## Data set of electron affinity and ionisation energy for sheets that contain zirconium

The table below contains 16 sheets that contain zirconium. For each of them it gives the electron affinity and ionisation energy, which were calculated with LDA using SIESTA. Structural relaxation was done beforehand with PBE+D3(BJ), and the values here were calculated on those structures.

```
crystal               form  electron affinity (eV)  ionisation energy (eV)
ZrMo2O8           2 layers                    5.86                     8.9
Zr2TiSnN4Cl4  single layer                    5.54                     6.8
ZrS2          single layer                    5.50                     6.4
ZrHf4S10      single layer                    5.42                     6.4
ZrTi2SnS8     single layer                    6.00                     6.2
ZrSnSe3S      single layer                    5.49                     6.2
ZrHfSnSe6         2 layers                    5.77                     6.0
Zr2HfSnSe8    single layer                    5.84                     5.9
ZrHfSeS5          2 layers                    5.21                     5.8
Zr2HfSe6      single layer                    5.37                     5.7
ZrSe2             5 layers                    5.54                     5.7
ZrHf2Se6          3 layers                    5.42                     5.7
ZrHfSe4           4 layers                    5.47                     5.7
ZrSe3         single layer                    5.32                     5.5
ZrPtSe4       single layer                    5.28                     5.3
ZrCl2         single layer                    3.22                     4.2
```

As a general tendency, the ionisation energy is higher where the electron affinity is larger. Compare ZrSe2 with ZrHf4S10. Although ZrSe2 has the larger electron affinity (5.54 eV, against 5.42 eV for ZrHf4S10), its ionisation energy of 5.7 eV is lower than the 6.4 eV of ZrHf4S10.

With an electron affinity of 5.86 eV for ZrMo2O8 and 5.77 eV for ZrHfSnSe6, the two are close in this respect. Their ionisation energy, however, differs clearly, at 8.9 eV against 6.0 eV. Of all crystals in the table, ZrTi2SnS8 has the largest electron affinity (6.00 eV) and ZrCl2 the smallest (3.22 eV).